### Crystals that contain bismuth: calculated mean nearest-neighbour distance, density and formation energy

The table lists the mean nearest-neighbour distance, density and formation energy of 14 crystals that contain bismuth, calculated with PET-OMat-S in UPET.

| crystal | structure | mean nearest-neighbour distance (Å) | density (g/cm³) | formation energy (eV/atom) |
|---|---|---|---|---|
| LaBiS3 | P3m1 | 2.83 | 5.557 | −1.20 |
| InCu4Bi | P-6m2 | 2.60 | 9.357 | 0.24 |
| ZnHgBiI | P3m1 | 2.81 | 6.653 | −0.12 |
| InNi4Bi | F-43m | 2.65 | 10.361 | 0.10 |
| In3Bi2P | P3m1 | 2.77 | 6.198 | 0.02 |
| LiLaBi2 | P4/nmm | 3.11 | 8.125 | −0.74 |
| CuBiS2 | R-3m | 2.66 | 6.999 | −0.16 |
| CaBi2 | Cmcm | 3.32 | 8.012 | −0.51 |
| Co3Cu3Bi2 | Amm2 | 2.55 | 10.429 | 0.33 |
| In2Bi | cubic Laves | 3.34 | 8.208 | 0.14 |
| CeMgBiSb | P4/nmm | 3.14 | 7.258 | −0.56 |
| Ge2BiSbS5 | Cm | 2.53 | 4.666 | −0.23 |
| BiTe3 | R3m | 3.21 | 7.406 | 0.06 |
| Mn2BiSb | P-6m2 | 2.80 | 8.316 | 0.09 |

The highest density in the table belongs to Co3Cu3Bi2 (10.429 g/cm³), the lowest to Ge2BiSbS5 (4.666 g/cm³). Crystals with a higher density mostly have a higher formation energy as well, though not without exception. Compare LiLaBi2 and In3Bi2P: the density is 8.125 g/cm³ for LiLaBi2 and 6.198 g/cm³ for In3Bi2P, yet the formation energy of LiLaBi2, −0.74 eV/atom, is lower than that of In3Bi2P, 0.02 eV/atom. Averaged over the 3 crystals that contain sulfur, the density is 5.741 g/cm³, compared with 8.211 g/cm³ for the rest.